## Point defects in crystals that contain nitrogen: outward shift of the neighbours, density of states near the Fermi level and maximum shift of a host atom

Below are outward shift of the neighbours, density of states near the Fermi level and maximum shift of a host atom of 10 point defects in crystals that contain nitrogen. All values were calculated with r2SCAN using VASP.

```
crystal    crystal structure                                               defect  mean outward shift of neighbours (Å)  DOS within 0.4 eV of the Fermi level (states/eV per atom)  max. shift of a host atom (Å)
Ti4CN3                  Cmmm            N vacancy (site 2 of 2), cell of 31 atoms                                 0.066                                                      0.351                           0.07
ZrHfTiN3                P2/m    Zr-on-Ti antisite (site 2 of 2), cell of 24 atoms                                 0.046                                                      0.332                           0.05
Nb2VCN2               I4/mmm                   Nb-on-V antisite, cell of 30 atoms                                 0.043                                                      0.477                           0.05
TiTaNb2N4               P3m1  N vacancy (next to 3 Nb and 3 Ta), cell of 31 atoms                                 0.018                                                      0.336                           0.02
TiMoN2                  Pmm2  N vacancy (next to 4 Mo and 2 Ti), cell of 31 atoms                                 0.016                                                      0.258                           0.04
ZrTiCN                   R3m                    N-on-C antisite, cell of 28 atoms                                 0.014                                                      0.297                           0.03
TaN                  WC type                          N vacancy, cell of 35 atoms                                 0.010                                                      0.212                           0.01
HfN                rock salt                          N vacancy, cell of 31 atoms                                -0.040                                                      0.294                           0.04
HfMoN2                   P-6    Mo-on-Hf antisite (6-fold site), cell of 36 atoms                                -0.045                                                      0.289                           0.06
B3PN2                   P3m1                          P vacancy, cell of 23 atoms                                -0.064                                                      0.133                           0.21
```

The density of states near the Fermi level is highest for the Nb-on-V antisite in Nb2VCN2 at 0.477 states/eV per atom and lowest for the P vacancy in B3PN2 at 0.133 states/eV per atom. As a rule, the entries with higher densities of states near the Fermi level also show larger outward shifts of the neighbours. Counterexample: the N vacancy in HfN, density of states near the Fermi level 0.294 states/eV per atom, outward shift of the neighbours -0.040 Å, against the N vacancy in TiMoN2, density of states near the Fermi level 0.258 states/eV per atom, outward shift of the neighbours 0.016 Å. The density of states near the Fermi level is higher for the N vacancy in HfN, the outward shift of the neighbours smaller. The Mo-on-Hf antisite in HfMoN2 and the N vacancy in TaN also go against the tendency. The density of states near the Fermi level of the Mo-on-Hf antisite in HfMoN2 is higher, 0.289 states/eV per atom compared with 0.212 states/eV per atom, while the outward shift of the neighbours of the Mo-on-Hf antisite in HfMoN2 is smaller, -0.045 Å compared with 0.010 Å for the N vacancy in TaN.